Formation energy and minimum optical phonon frequency, calculated with SevenNet-0 in SevenNet 0.13.0, for 20 crystals of space group I4mm. Values are below.

```json
[
  {"crystal": "GaInBN3", "formation energy (eV/atom)": 0.32, "min. optical phonon at Γ (cm⁻¹)": -768},
  {"crystal": "CaTiCuO4", "formation energy (eV/atom)": -2.13, "min. optical phonon at Γ (cm⁻¹)": -263},
  {"crystal": "LaMgScO4", "formation energy (eV/atom)": -2.99, "min. optical phonon at Γ (cm⁻¹)": -223},
  {"crystal": "LaMgInO4", "formation energy (eV/atom)": -2.32, "min. optical phonon at Γ (cm⁻¹)": -178},
  {"crystal": "TiCuPbO4", "formation energy (eV/atom)": -1.55, "min. optical phonon at Γ (cm⁻¹)": -178},
  {"crystal": "Mg2HfTiO6", "formation energy (eV/atom)": -2.82, "min. optical phonon at Γ (cm⁻¹)": -175},
  {"crystal": "Sr2Mn2ZnAs3", "formation energy (eV/atom)": -0.41, "min. optical phonon at Γ (cm⁻¹)": -144},
  {"crystal": "SnPbSO2", "formation energy (eV/atom)": -0.86, "min. optical phonon at Γ (cm⁻¹)": -138},
  {"crystal": "ZrPtPb3O7", "formation energy (eV/atom)": -1.46, "min. optical phonon at Γ (cm⁻¹)": -130},
  {"crystal": "Ba3SrZr2Pb2O12", "formation energy (eV/atom)": -2.48, "min. optical phonon at Γ (cm⁻¹)": -129},
  {"crystal": "LaYMgO4", "formation energy (eV/atom)": -3.14, "min. optical phonon at Γ (cm⁻¹)": -112},
  {"crystal": "Ba3SrZr2Nb2O12", "formation energy (eV/atom)": -3.01, "min. optical phonon at Γ (cm⁻¹)": -77},
  {"crystal": "ZrHfPb2O6", "formation energy (eV/atom)": -2.53, "min. optical phonon at Γ (cm⁻¹)": -59},
  {"crystal": "NaYZn6P5", "formation energy (eV/atom)": -0.36, "min. optical phonon at Γ (cm⁻¹)": -56},
  {"crystal": "Sr2ScS3F", "formation energy (eV/atom)": -2.29, "min. optical phonon at Γ (cm⁻¹)": -51},
  {"crystal": "ScGaInN3", "formation energy (eV/atom)": -0.55, "min. optical phonon at Γ (cm⁻¹)": -47},
  {"crystal": "Sr2Mn2ZnSn3", "formation energy (eV/atom)": -0.13, "min. optical phonon at Γ (cm⁻¹)": 33},
  {"crystal": "LiLa3In4", "formation energy (eV/atom)": -0.50, "min. optical phonon at Γ (cm⁻¹)": 34},
  {"crystal": "BaFe2AsP", "formation energy (eV/atom)": -0.75, "min. optical phonon at Γ (cm⁻¹)": 72},
  {"crystal": "SrLaAlO4", "formation energy (eV/atom)": -3.19, "min. optical phonon at Γ (cm⁻¹)": 105}
]
```

Sorting by minimum optical phonon frequency says little about formation energy here. Formation energy runs from -3.19 eV/atom for SrLaAlO4 up to 0.32 eV/atom for GaInBN3.

Reading the phonon table: negative entries mark imaginary frequencies. Where one appears, the structure is not stable in this form.